Crystals that contain silver and their minimum direct gaps

Here are 8 crystals that contain silver. The columns show minimum direct gaps. These are calculated values. The method is PBE0, and the program is PySCF 2.15.1. Before these calculations, the structures were relaxed. The method for that step was PBEsol. The atomic mass column needs no calculation. The formula fixes it.

| crystal | structure | minimum direct gap (eV) | mean atomic mass (u) |
|---|---|---|---|
| K2AgCl3 | P-3m1 | 4.648 | 49 |
| K2AgI3 | P-3m1 | 4.070 | 94 |
| AlAgS2 | I-42d | 3.542 | 50 |
| Ag2Se | Pn-3m | 3.019 | 98 |
| AgI | wurtzite | 2.721 | 117 |
| Ag2S | Cmcm | 2.505 | 83 |
| CuAgCl2 | P-4m2 | 2.098 | 61 |
| Ag2O | Pn-3m | 1.738 | 77 |

The top value of the minimum direct gap belongs to K2AgCl3: 4.648 eV. The bottom value belongs to Ag2O: 1.738 eV. There is no clear trend between the mean atomic mass and the minimum direct gap. High and low values are mixed.